For 10 crystals that contain germanium, the Fermi velocity, volume per atom and formation energy were calculated with PBEsol. The program used was GPAW. The table below shows the results.

| crystal | structure | mean Fermi velocity (×10⁵ m/s) | volume per atom (Å³) | formation energy (eV/atom) |
|---|---|---|---|---|
| VCu2Ge | P4/mmm | 3.242 | 12.622 | -0.105 |
| Ge2Sn | I4/mmm | 12.194 | 20.765 | 0.167 |
| ZnGeSe2 | R-3m | 5.878 | 19.823 | -0.326 |
| TiGe | P4/nmm | 4.477 | 15.922 | -0.497 |
| MgGeAsP | R3m | 3.324 | 23.675 | -0.078 |
| CuGe2 | I4/mmm | 9.667 | 15.992 | 0.242 |
| InCdGe | half-Heusler | 8.584 | 24.229 | 0.145 |
| MnNiAuGe | F-43m | 4.813 | 14.232 | 0.067 |
| GeBiTe2 | R-3m | 9.844 | 28.471 | -0.061 |
| HfTiGe2 | R-3m | 3.978 | 18.129 | -0.575 |

The table shows a tendency for the Fermi velocity to increase with the formation energy. Some crystals do not fit this tendency. Compare VCu2Ge and TiGe. VCu2Ge has the higher formation energy, -0.105 eV/atom against -0.497 eV/atom. Its Fermi velocity, however, is lower: 3.242 ×10⁵ m/s against 4.477 ×10⁵ m/s. The tendency also fails for MgGeAsP and ZnGeSe2. MgGeAsP has the higher formation energy of the two (-0.078 eV/atom and -0.326 eV/atom), yet the Fermi velocity of MgGeAsP, 3.324 ×10⁵ m/s, is lower than the 5.878 ×10⁵ m/s of ZnGeSe2.